In this example we computed the Fermi velocity, maximum zone-centre phonon frequency without LO shift and transverse speed of sound of 14 crystals that contain copper. Every calculation used HSE06 and was run in the unnamed code.

| crystal | mean Fermi velocity (×10⁵ m/s) | max. phonon at Γ, no LO shift (cm⁻¹) | transverse speed of sound (km/s) |
|---|---|---|---|
| Al2NiCu (Heusler) | 13.29 | 312.13 | 3.4 |
| AlCu2Mo (P4/mmm) | 8.19 | 301.74 | 3.3 |
| AlNiCuIr (Pmmm) | 5.55 | 365.88 | 2.8 |
| TaAlCu2 (P4/mmm) | 7.12 | 281.89 | 2.8 |
| MgScCu2 (Heusler) | 6.03 | 267.49 | 2.7 |
| ZrCuN2 (P3m1) | 3.11 | 630.17 | 2.6 |
| Cu2Ir (CdI2 type) | 5.44 | 237.33 | 2.6 |
| InNiCuPd (Pmmm) | 6.10 | 220.91 | 2.4 |
| NiCuPdSn (Pmmm) | 7.90 | 224.31 | 2.3 |
| NiCuPdSb (Pmmm) | 7.42 | 212.50 | 2.0 |
| InCuSn (half-Heusler) | 13.16 | 142.10 | 1.8 |
| La2CuAg (P4/mmm) | 5.78 | 107.23 | 1.7 |
| La2CdCu (P4/mmm) | 3.68 | 109.70 | 1.7 |
| CuAg (Pmmn) | 12.35 | 186.70 | 1.7 |

We split the table into two groups. The 4 crystals that contain aluminium had a mean transverse speed of sound of 3.1 km/s, and the rest had a mean of 2.1 km/s. Next we compared the transverse speed of sound with the maximum zone-centre phonon frequency without LO shift. Crystals with a higher transverse speed of sound mostly had a higher maximum zone-centre phonon frequency without LO shift as well, though not in every case. The trend did not hold for every pair. AlCu2Mo had the higher transverse speed of sound (3.3 km/s against 2.6 km/s), yet its maximum zone-centre phonon frequency without LO shift (301.74 cm⁻¹) was lower than that of ZrCuN2 (630.17 cm⁻¹).